Change in volume per atom and distance to the site's neighbours for a set of point defects in crystals that contain aluminium

The table below lists the change in volume per atom and distance to the site's neighbours of 13 point defects in crystals that contain aluminium, all of which were calculated with HSE12s in the unnamed code.

```json
[
  {"crystal": "Nb2AlC", "crystal structure": "P6_3/mmc", "defect": "25% Cd", "change in volume (%)": 2.775, "mean distance to neighbours (Å)": 3.0989},
  {"crystal": "Ti4AlRu5", "crystal structure": "P4/mmm", "defect": "25% Hf", "change in volume (%)": 3.826, "mean distance to neighbours (Å)": 2.8880},
  {"crystal": "AlRu", "crystal structure": "CsCl type", "defect": "Bi-doped, cell of 32 atoms", "change in volume (%)": 2.920, "mean distance to neighbours (Å)": 2.8141},
  {"crystal": "AlCuPt2", "crystal structure": "P4/mmm", "defect": "Au-doped, cell of 32 atoms", "change in volume (%)": 1.466, "mean distance to neighbours (Å)": 2.7605},
  {"crystal": "AlPd", "crystal structure": "CsCl type", "defect": "Au-doped, cell of 32 atoms", "change in volume (%)": 0.734, "mean distance to neighbours (Å)": 2.6926},
  {"crystal": "Sr3NbAl2O9", "crystal structure": "P-3m1", "defect": "11.1% La", "change in volume (%)": -0.030, "mean distance to neighbours (Å)": 2.6776},
  {"crystal": "TiAlCu2", "crystal structure": "Heusler", "defect": "Nb-doped, cell of 32 atoms", "change in volume (%)": 0.447, "mean distance to neighbours (Å)": 2.6543},
  {"crystal": "NbAlRu2", "crystal structure": "Heusler", "defect": "Ge-doped, cell of 32 atoms", "change in volume (%)": -0.224, "mean distance to neighbours (Å)": 2.6436},
  {"crystal": "TaAlCo2", "crystal structure": "Heusler", "defect": "Ni-doped, cell of 32 atoms", "change in volume (%)": -0.797, "mean distance to neighbours (Å)": 2.6127},
  {"crystal": "Al3Cu2", "crystal structure": "P-3m1", "defect": "Ge-doped, cell of 30 atoms", "change in volume (%)": 1.077, "mean distance to neighbours (Å)": 2.5529},
  {"crystal": "Al2Pt", "crystal structure": "antifluorite", "defect": "Ir-doped, cell of 24 atoms", "change in volume (%)": -0.316, "mean distance to neighbours (Å)": 2.5177},
  {"crystal": "Al3InBAs5", "crystal structure": "R3m", "defect": "Ga-doped, cell of 40 atoms", "change in volume (%)": -1.157, "mean distance to neighbours (Å)": 2.4163},
  {"crystal": "AlN", "crystal structure": "wurtzite", "defect": "Mn-doped, cell of 72 atoms", "change in volume (%)": 0.424, "mean distance to neighbours (Å)": 1.9606}
]
```

Looking across the table, the change in volume per atom and the distance to the site's neighbours mostly move together, so that a larger change in volume per atom usually comes with a larger distance to the site's neighbours. The comparison between Ge-doped Al3Cu2 and Sr3NbAl2O9 with 11.1% La runs the other way. Although the change in volume per atom of Ge-doped Al3Cu2 is larger, at 1.077 % against -0.030 %, its distance to the site's neighbours is smaller, at 2.5529 Å against 2.6776 Å. The comparison of Mn-doped AlN with Ni-doped TaAlCo2 also runs against the trend, since Mn-doped AlN reaches a larger change in volume per atom (0.424 % versus -0.797 %) but its distance to the site's neighbours (1.9606 Å) is smaller than that of Ni-doped TaAlCo2 (2.6127 Å). Of all the entries, Nb2AlC with 25% Cd shows the largest distance to the site's neighbours, namely 3.0989 Å, and Mn-doped AlN the smallest, namely 1.9606 Å.